Minimum direct gap, surface energy relative to the bulk and H2 and electron affinity of films with (100) faces that contain tin: calculated values

Below are the minimum direct gap, surface energy relative to the bulk and H2 and electron affinity of 6 films with (100) faces that contain tin, all calculated with r2SCAN using GPAW 26.7.0.

| crystal | crystal structure | film | minimum direct gap (eV) | surface energy against bulk and H2 (J/m²) | electron affinity (eV) |
|---|---|---|---|---|---|
| Si3Sn(100) | Pmn2_1 | 8.1 Å, H-capped | 1.36 | 0.173 | 3.455 |
| Si3GeSn2(100) | Imm2 | 6.1 Å, H-capped | 1.05 | 0.191 | 3.621 |
| Si2Sn(100) | I-4m2 | 4.1 Å, H-capped | 1.58 | 0.219 | 3.369 |
| SiSn(100) | Imm2 | 6.3 Å, H-capped | 1.59 | 0.222 | 3.198 |
| Si2Ge3Sn(100) | I-4m2 | 6.1 Å, H-capped | 1.27 | 0.279 | 3.315 |
| GeSn(100) | Pmna | 4.3 Å, H-capped | 2.02 | 0.355 | 3.303 |

The largest electron affinity in the table belongs to Si3GeSn2(100) (3.621 eV), the smallest to SiSn(100) (3.198 eV). Where the electron affinity is larger, the surface energy relative to the bulk and H2 is mostly lower. Against this trend, Si3GeSn2(100) has a surface energy relative to the bulk and H2 of 0.191 J/m², which is higher than the 0.173 J/m² of Si3Sn(100), although its electron affinity of 3.621 eV is larger than the 3.455 eV of Si3Sn(100). Although Si2Ge3Sn(100) and GeSn(100) match closely in electron affinity (3.315 eV against 3.303 eV), their surface energy relative to the bulk and H2 is clearly different (0.279 J/m² against 0.355 J/m²).